The electron affinity, ionisation energy and band gap of sheets that contain sulfur

This section records the electron affinity, ionisation energy and band gap calculated for 9 sheets that contain sulfur. All values came from PBE0@PBE calculations carried out in GPAW 26.7.0. Relaxation of the crystal structures had been carried out beforehand with r2SCAN+D3(BJ).

| crystal | form | electron affinity (eV) | ionisation energy (eV) | band gap (eV) |
|---|---|---|---|---|
| WSeS | 2 layers | 2.765 | 5.13 | 2.36 |
| W3MoS8 | 2 layers | 3.347 | 5.88 | 2.53 |
| HfS3 | 2 layers | 4.086 | 6.82 | 2.73 |
| Pd3P2S8 | 2 layers | 4.146 | 7.72 | 3.57 |
| InS | 4 layers | 4.245 | 6.67 | 2.42 |
| HfSeS | single layer | 4.320 | 6.67 | 2.35 |
| HfS2 | single layer | 4.381 | 7.28 | 2.90 |
| Zr2PtSnS8 | single layer | 4.806 | 7.30 | 2.49 |
| ZrSn3S8 | single layer | 5.118 | 7.62 | 2.50 |

- The electron affinity and the ionisation energy generally rose together: a larger electron affinity mostly went with a higher ionisation energy.
- Compared with Pd3P2S8, HfS2 had a larger electron affinity, 4.381 eV against 4.146 eV, and yet a lower ionisation energy, 7.28 eV against 7.72 eV, contrary to the tendency.
- The largest electron affinity in the table was that of ZrSn3S8 (5.118 eV), and the smallest was that of WSeS (2.765 eV).